# Mean nearest-neighbour distance and formation energy in a set of crystals of space group I-42m

Here are 9 crystals of space group I-42m. For each one the table gives the mean nearest-neighbour distance and formation energy. These are calculated values, from MACE-MPA-0 runs in MACE.

| crystal | mean nearest-neighbour distance (Å) | formation energy (eV/atom) |
|---|---|---|
| Zr3HfO8 | 2.07 | −3.5369 |
| BaCaZr2O6 | 2.23 | −3.3520 |
| RbScTi2O6 | 2.07 | −2.9076 |
| KHf2BiO6 | 2.20 | −2.8084 |
| Rb3NbO8 | 1.89 | −1.5377 |
| Zr3HfS8 | 2.54 | −1.3070 |
| Zr3HfSe8 | 2.65 | −1.0647 |
| GaInTl2Se4 | 2.73 | −0.5638 |
| GaHgSe2 | 2.63 | −0.2361 |

Compare the mean nearest-neighbour distance with the formation energy. In most cases the crystal whose mean nearest-neighbour distance is larger also has the higher formation energy. BaCaZr2O6 is an exception. Its mean nearest-neighbour distance is larger than that of Rb3NbO8 (2.23 Å against 1.89 Å). Yet its formation energy is lower: −3.3520 eV/atom against −1.5377 eV/atom. Down one group of the periodic table the mean nearest-neighbour distance climbs step by step: Zr3HfO8 2.07 Å, Zr3HfS8 2.54 Å, Zr3HfSe8 2.65 Å.